### Crystals of three elements compared by net spin moment per atom, volume per atom and formation energy

We calculated the net spin moment per atom, volume per atom and formation energy of 15 crystals of three elements with PBE+U, using VASP 6.6.1, and collected the results in the table below. Unlike the other columns, the mean atomic mass is simply worked out from the formula.

| crystal | structure | net moment per atom (μB) | mean atomic mass (u) | volume per atom (Å³) | formation energy (eV/atom) |
|---|---|---|---|---|---|
| VTlO3 | Pbcm | 0.00 | 60.7 | 18.12 | −2.02 |
| RbFe2F5 | Imma | 0.00 | 36.5 | 16.71 | −2.67 |
| Gd2Mn2O5 | Pbam | 0.00 | 56.0 | 14.38 | −2.88 |
| EuNiF4 | Cmc2_1 | 0.00 | 47.8 | 14.05 | −3.23 |
| Gd3Cu3Sb4 | I-43d | 0.00 | 114.9 | 22.62 | −0.72 |
| V2CdF12 | I-42d | 0.00 | 29.5 | 17.04 | −2.77 |
| MnSn9O20 | C2/m | 0.10 | 48.1 | 12.32 | −2.05 |
| MnPbO4 | P2_1/c | 0.17 | 54.4 | 15.32 | −1.37 |
| Ca3Ni2O6 | R-3c | 0.18 | 30.3 | 11.47 | −2.29 |
| NaV2O4 | Pmmn | 0.43 | 27.0 | 12.74 | −2.42 |
| Cs2MnO3 | Cmce | 0.50 | 61.5 | 23.10 | −1.78 |
| Gd2Fe12P7 | P-6 | 0.70 | 57.2 | 12.17 | −0.70 |
| GdCo2Sn4 | Pnma | 1.01 | 107.1 | 20.16 | −0.28 |
| Gd2Pd7P4 | Pmn2_1 | 1.10 | 91.0 | 16.85 | −0.85 |
| Eu3Co3Sb4 | I-43d | 2.40 | 112.0 | 23.52 | −0.34 |

There is a tendency for a higher formation energy to come with a larger net spin moment per atom, with some exceptions. One exception is Gd3Cu3Sb4 compared with NaV2O4: Gd3Cu3Sb4 has the higher formation energy of the two (−0.72 eV/atom against −2.42 eV/atom), yet its net spin moment per atom is smaller (0.00 μB against 0.43 μB).